Computed maximum zone-centre phonon frequency without LO shift, minimum optical phonon frequency and volume per atom for crystals of space group Cmcm

The table below lists the maximum zone-centre phonon frequency without LO shift, minimum optical phonon frequency and volume per atom of 12 crystals of space group Cmcm, calculated with PET-OMAD-S in UPET.

```
crystal  max. phonon at Γ, no LO shift (cm⁻¹)  min. optical phonon at Γ (cm⁻¹)  volume per atom (Å³)
YSi                                       350                              148                 21.05
TaB                                       604                              162                 11.11
SrBiIO2                                   508                               52                 22.47
VPb3N3                                    708                             -129                 18.15
InBr                                       97                               22                 30.36
MgSO4                                    1243                              150                 11.12
CdSO4                                    1193                               46                 13.24
TiSi                                      456                              191                 14.53
MgHf                                      309                              -26                 21.48
HfSi2                                     438                              115                 15.91
BaSn                                      143                               50                 38.18
HfPd                                      177                               90                 18.09
```

The volume per atom ranges from 11.11 Å³ for TaB to 38.18 Å³ for BaSn. Crystals with a larger volume per atom tend to have a lower maximum zone-centre phonon frequency without LO shift, although the relation is not strict.

Compared with HfPd, SrBiIO2 has the larger volume per atom (22.47 Å³ against 18.09 Å³) and nevertheless the higher maximum zone-centre phonon frequency without LO shift (508 cm⁻¹ against 177 cm⁻¹), contrary to the tendency. Another case of this kind concerns VPb3N3 and TiSi. Of the two, VPb3N3 has the larger volume per atom, 18.15 Å³ as opposed to 14.53 Å³, whereas its maximum zone-centre phonon frequency without LO shift is higher: 708 cm⁻¹ against 456 cm⁻¹ for TiSi. Although the volume per atom of VPb3N3 (18.15 Å³) is close to that of HfPd (18.09 Å³), the two differ markedly in maximum zone-centre phonon frequency without LO shift, with 708 cm⁻¹ and 177 cm⁻¹.

By convention, imaginary phonon frequencies are reported in the table as negative numbers. Any such value signifies that the structure is unstable in this form.